The table lists the outward shift of the neighbours, defect formation energy and density of states near the Fermi level of 14 point defects in crystals that contain germanium, calculated with PBE in GPAW.

```
crystal     crystal structure                                                            defect  mean outward shift of neighbours (Å)  defect formation energy (eV)  DOS within 0.4 eV of the Fermi level (states/eV per atom)
SiGe2Sn                  P3m1                Ge-on-Sn antisite (next to 4 Ge), cell of 32 atoms                                −0.114                        −0.174                                                      0.106
Si7Ge                      R3                 Ge-on-Si antisite (site 1 of 3), cell of 32 atoms                                 0.054                        −1.266                                                      0.123
Si5Ge2SnC4               P3m1                 Si-on-Ge antisite (3-fold site), cell of 36 atoms                                −0.041                        −0.336                                                      0.161
Na2Al2SiGe               P4mm  Na vacancy (next to 4 Al, 1 Ge, 4 Na and 4 Si), cell of 23 atoms                                −0.052                         0.842                                                      0.178
SiGe4C                   P3m1                                       C vacancy, cell of 23 atoms                                −1.018                        −1.180                                                      0.190
ZrHfGe2S2                P4mm                                      Zr vacancy, cell of 23 atoms                                 0.004                         3.441                                                      0.220
WGe2                   I4/mmm                                       W vacancy, cell of 26 atoms                                −0.019                         1.221                                                      0.252
Ge3Sn                    P3m1                        Sn vacancy (site 2 of 2), cell of 31 atoms                                −0.533                         0.622                                                      0.252
Ge2Sn                    P3m1              Ge vacancy (next to 1 Ge and 3 Sn), cell of 23 atoms                                −0.258                         1.562                                                      0.260
W4Si7Ge                  Amm2                        Si vacancy (site 4 of 5), cell of 23 atoms                                −0.036                         2.447                                                      0.343
WSiGe                    Fmm2         Ge vacancy (next to 2 Ge, 3 Si and 5 W), cell of 26 atoms                                −0.033                         1.532                                                      0.353
GePb3C2                  P3m1                        Pb vacancy (next to 3 C), cell of 23 atoms                                 0.115                         2.852                                                      0.389
Hf3Ge2                 P4/mbm                        Hf vacancy (6-fold site), cell of 29 atoms                                −0.073                         3.075                                                      0.665
CaRu2Ge2               I4/mmm                                      Ge vacancy, cell of 24 atoms                                −0.262                         3.647                                                      0.671
```

A higher density of states near the Fermi level was, as a rule, accompanied by a higher defect formation energy. The comparison of the Ge vacancy in WSiGe with the Zr vacancy in ZrHfGe2S2 ran counter to this: a density of states near the Fermi level of 0.353 states/eV per atom against 0.220 states/eV per atom came with a defect formation energy of 1.532 eV against 3.441 eV, so the defect formation energy of the Ge vacancy in WSiGe was lower. The highest density of states near the Fermi level in the table was found for the Ge vacancy in CaRu2Ge2, at 0.671 states/eV per atom, and the lowest for the Ge-on-Sn antisite in SiGe2Sn, at 0.106 states/eV per atom. The defects considered carried no charge, and their energies were given relative to the pure elements with which atoms were exchanged.